Calculations with PBE in VASP gave the density and mean nearest-neighbour distance of 8 crystals of space group P-4m2, which are listed in the table. Unlike the other columns, the mean atomic mass came from the formula rather than from the calculations.

```
crystal,density (g/cm³),mean nearest-neighbour distance (Å),mean atomic mass (u)
NaLi2AgS2,3.061,2.633,35
Y2AlInN4,5.123,2.136,47
ZrHf3Se8,7.261,2.678,105
ScGaCdC2,5.252,2.346,50
Ti2FeNiSn2,6.912,2.585,75
NiPd2PtGe2,11.231,2.466,102
AlInBi2,6.353,2.843,140
Co2SeS,5.745,2.160,57
```

The mean atomic mass mostly rose with the density across the table. NiPd2PtGe2 (density 11.231 g/cm³, mean atomic mass 102 u) and AlInBi2 (density 6.353 g/cm³, mean atomic mass 140 u) did not fit: the crystal with the higher density had the lower mean atomic mass. The volume per atom was 36.579 Å³ for AlInBi2 and 15.078 Å³ for NiPd2PtGe2. Because density equals the mean atomic mass divided by the volume per atom, this difference made AlInBi2 the less dense crystal despite its heavier atoms. The highest density in the table belonged to NiPd2PtGe2 (11.231 g/cm³), the lowest to NaLi2AgS2 (3.061 g/cm³). PBE tends to give slightly too large volumes. The resulting densities are correspondingly slightly too low. Not all of these crystals are necessarily obtainable in practice, and some are purely hypothetical. Calculations of this kind did not settle that question.